## Table of Debye temperature and linear thermal expansion coefficient at 300 K for crystals that contain osmium

Using UPET 0.3.1 with PET-OMAD-S, Debye temperature and linear thermal expansion coefficient at 300 K were computed for 8 crystals that contain osmium, and these values make up the table below.

```
crystal   structure  elastic Debye temperature (K)  linear thermal expansion at 300 K (×10⁻⁶/K)
Al8RuOs3       Immm                            495                                          8.1
Al4CoOs3      Im-3m                            436                                          7.5
AlOs      CsCl type                            404                                          7.4
Os7Re         P-6m2                            433                                          4.6
Al4Ru3Os      Im-3m                            462                                          7.8
Al8Ru3Os       Immm                            542                                          8.7
Al2NiOs      P4/mmm                            473                                          8.7
Ru3OsSi4      Im-3m                            490                                          9.4
```

Of all entries, Ru3OsSi4 shows the largest linear thermal expansion coefficient at 300 K (9.4 ×10⁻⁶/K), while Os7Re shows the smallest (4.6 ×10⁻⁶/K). Debye temperature and linear thermal expansion coefficient at 300 K tend to move together here, a higher Debye temperature mostly coming with a larger linear thermal expansion coefficient at 300 K. Against the tendency, Al8RuOs3 combines a higher Debye temperature than Al2NiOs (495 K against 473 K) with a linear thermal expansion coefficient at 300 K that is smaller (8.1 ×10⁻⁶/K against 8.7 ×10⁻⁶/K). Averaged over the 4 crystals that contain ruthenium, the linear thermal expansion coefficient at 300 K comes to 8.5 ×10⁻⁶/K, compared with 7.0 ×10⁻⁶/K for the rest.